Table of band gaps on the k-point mesh for crystals that contain iron

The table below lists the band gaps on the k-point mesh of 15 crystals that contain iron, which we calculate with r2SCAN in VASP. We relax the crystal structures with PBE+U before these calculations. A gap below 0.1 eV counts as zero. We take the mean atomic mass from the formula, not from the calculations.

| crystal | structure | gap on the k-point mesh (eV) | mean atomic mass (u) |
|---|---|---|---|
| MnFe4O7 | C2/c | 0.98 | 33 |
| Ca2ScFe3O8 | P4/mmm | 1.10 | 30 |
| MnInFeO4 | Imma | 0.94 | 41 |
| Li6FeB4O10 | P-1 | 1.07 | 14 |
| Zn3FeBiO6 | Cm | 0.69 | 51 |
| Li2Fe2O3 | P4_32_12 | 0.75 | 25 |
| ErFe3B4O12 | R32 | 1.59 | 29 |
| Ca2Fe2PbO7 | Cmc2_1 | 0.41 | 43 |
| Sr2Fe2CuO5 | Immm | 0.00 | 43 |
| Rb2KFeO3 | C2/m | 2.10 | 45 |
| BaFe2O4 | Cm | 2.44 | 45 |
| Ba2Y2Fe4O11 | Cmmm | 0.00 | 45 |
| KFeBO3 | P2_12_12_1 | 0.97 | 26 |
| Li3Fe2Si2O8 | Pc | 0.00 | 21 |
| Na2Fe2C2O7 | P-31c | 0.17 | 23 |

The mean atomic mass does not follow the band gap on the k-point mesh in any clear way here.